Point defects in crystals that contain oxygen, computed gap between filled and empty levels and defect formation energy

For 11 point defects in crystals that contain oxygen, gap between filled and empty levels and defect formation energy were computed. The method was PBE, and the program was Quantum ESPRESSO. The table shows the results.

| crystal | crystal structure | defect | gap between filled and empty levels (eV) | defect formation energy (eV) |
|---|---|---|---|---|
| MgZnSn2O6 | R3 | Sn vacancy (site 2 of 2), cell of 39 atoms | 0.000 | 9.9 |
| Ba2ZrTiO6 | P4mm | H interstitial, cell of 31 atoms | 0.000 | 1.3 |
| InGaZnO4 | R3m | In interstitial, +0.8% biaxial strain in the (0001) plane, cell of 29 atoms | 0.000 | 5.1 |
| CuBiSeO | P4/nmm | Cu vacancy, cell of 31 atoms | 0.000 | 0.1 |
| V2Cr2O7 | C2/m | V-on-Cr antisite, cell of 33 atoms | 0.059 | −0.7 |
| ZrTiO4 | I-4m2 | Zr vacancy, cell of 29 atoms | 0.090 | 15.8 |
| LaAgO2 | P6_3/mmc | La-on-Ag antisite, cell of 32 atoms | 0.156 | −1.6 |
| ZrTiPb2O6 | P4mm | Ti-on-Pb antisite, cell of 30 atoms | 0.284 | −1.2 |
| ZnO | rock salt | O interstitial, cell of 33 atoms | 0.929 | 1.9 |
| ZrTiN2O | Cc | Ti-on-Zr antisite, cell of 30 atoms | 1.650 | 1.0 |
| Li2TaNbO6 | R3 | O interstitial, cell of 41 atoms | 2.931 | 1.8 |

No clear link between the defect formation energy and the gap between filled and empty levels appears here. The defect formation energy is highest for the Zr vacancy in ZrTiO4 (15.8 eV) and lowest for the La-on-Ag antisite in LaAgO2 (−1.6 eV). The defects carry no charge. Their energies assume atoms are exchanged with the pure elements.